For this part of the report we calculated the electron affinity, ionisation energy and minimum direct gap of 10 films that contain aluminium using HSE06@PBE in GPAW 26.7.0, and the results are collected in the table. Before these calculations, the crystal structures had been relaxed with PBEsol.

```
crystal           crystal structure                     film  electron affinity (eV)  ionisation energy (eV)  minimum direct gap (eV)
Al2SbAs(11-20)                 P3m1                    6.3 Å                    4.30                   5.417                    1.467
Al2GaAs3(010)                  Imm2                    6.0 Å                    4.68                   5.535                    1.370
AlBN2(010)                       Cm                    8.2 Å                    2.37                   5.601                    3.308
AlGa2As2P(11-20)               P3m1                    5.9 Å                    4.74                   5.646                    1.184
Al2Ga3As5(010)                   Cm                    4.0 Å                    3.42                   5.780                    2.509
AlInP2(010)                      Cm                   10.0 Å                    3.60                   5.882                    2.543
InAlN2(100)                  Pmn2_1                    9.9 Å                    3.94                   6.353                    2.461
Al2O3(0001)                    R-3c                   13.0 Å                    1.33                   7.905                    6.576
AlGa3O6(100)                      –  12 Å, Al at the surface                    3.75                   8.085                    4.331
AlGaO3(100)                    C2/m                    5.8 Å                    3.25                   8.168                    4.923
```

AlGaO3(100) comes out with the highest ionisation energy in the table, 8.168 eV, while Al2SbAs(11-20) has the lowest, 5.417 eV. Crystals with a larger minimum direct gap mostly also have a higher ionisation energy. AlBN2(010) and InAlN2(100) depart from this pattern. The minimum direct gap is larger for AlBN2(010) (3.308 eV) than for InAlN2(100) (2.461 eV), yet the ionisation energy of AlBN2(010), at 5.601 eV, is lower than the 6.353 eV found for InAlN2(100). On average, the ionisation energy is 8.053 eV for the 3 crystals that contain oxygen and 5.745 eV for the rest.